Using Quantum ESPRESSO with PBE, we calculated the minimum direct gaps of 12 crystals that contain niobium, and the results are collected in the table. All crystal structures had been relaxed with PBEsol before these calculations. Values of mean atomic mass follow from the formula alone.

```
crystal	mean atomic mass (u)	minimum direct gap (eV)
Nb2Cd2O7 (Fd-3m)	48	2.5
TaNbAg2O6 (R3)	59	1.8
LaNbO4 (C2/c)	49	3.9
Nb2O5 (I4/mmm)	38	1.1
Li2Ta3NbAg2O12 (R3)	53	2.1
NaNbO3 (Cmcm)	33	1.9
LiNbO2 (P6_3/mmc)	33	1.7
ScNbO4 (P-4m2)	34	2.2
LaNbO4 (P2/c)	49	3.6
TaNbO5 (I4mm)	51	1.4
KNbWO6 (Imma)	46	3.1
CsNbWO6 (Imma)	56	3.1
```

Among all entries, LaNbO4 (C2/c) shows the largest minimum direct gap (3.9 eV) and Nb2O5 the smallest (1.1 eV). In this set, knowing the minimum direct gap of a crystal says little about its mean atomic mass.